### Calculated maximum atomic spin moment and maximum gap near the Fermi level of point defects in crystals that contain aluminium

The table lists the maximum atomic spin moment and maximum gap near the Fermi level of 14 point defects in crystals that contain aluminium, which I calculated with WC in GPAW 26.7.0. The geometries used here had been relaxed with PBEsol in advance.

| crystal | crystal structure | defect | max. spin moment of an atom (μB) | max. gap near the Fermi level (eV) |
|---|---|---|---|---|
| Al3Ga3As4P2 | P3m1 | Ti-doped, cell of 36 atoms | 0.603 | 0.29 |
| Al4GaP5 | Cm | P vacancy (site 2 of 5), cell of 29 atoms | 0.113 | 1.01 |
| Al2TeSe | – | Sb-doped, sheet, cell of 36 atoms | 0.184 | 1.23 |
| GaAlN2 | P3m1 | Ga interstitial, cell of 37 atoms | 0.136 | 1.32 |
| GaAlP2 | P3m1 | Al vacancy, cell of 35 atoms | 0.151 | 1.33 |
| AlGaCu2O4 | P-3m1 | Ga vacancy, cell of 31 atoms | 0.197 | 1.49 |
| Li2VAlO4 | Pmmn | Li-on-V antisite, cell of 32 atoms | 1.335 | 1.80 |
| Al2Ga3InN6 | P3m1 | N vacancy (site 1 of 6), cell of 35 atoms | 0.114 | 1.89 |
| AlN | wurtzite | N interstitial, −0.5% biaxial strain in the (0001) plane, cell of 37 atoms | 0.221 | 2.08 |
| CsAlO2 | Fd-3m | Sn-doped, cell of 32 atoms | 0.161 | 2.78 |
| Al4Bi2O9 | Pbam | Bi vacancy, cell of 29 atoms | 0.290 | 2.98 |
| ScAl2GaO6 | R3 | Sn-doped, cell of 40 atoms | 0.250 | 2.99 |
| AlPO4 | I-4 | P vacancy, −1% biaxial strain in the (001) plane, cell of 47 atoms | 0.756 | 3.39 |
| Al3GaO6 | R3 | Cd-doped, cell of 40 atoms | 0.102 | 4.07 |

At the top of the range in maximum atomic spin moment is the Li-on-V antisite in Li2VAlO4 with 1.335 μB, at the bottom Cd-doped Al3GaO6 with 0.102 μB. In this table I see no clear relation between the maximum gap near the Fermi level and the maximum atomic spin moment.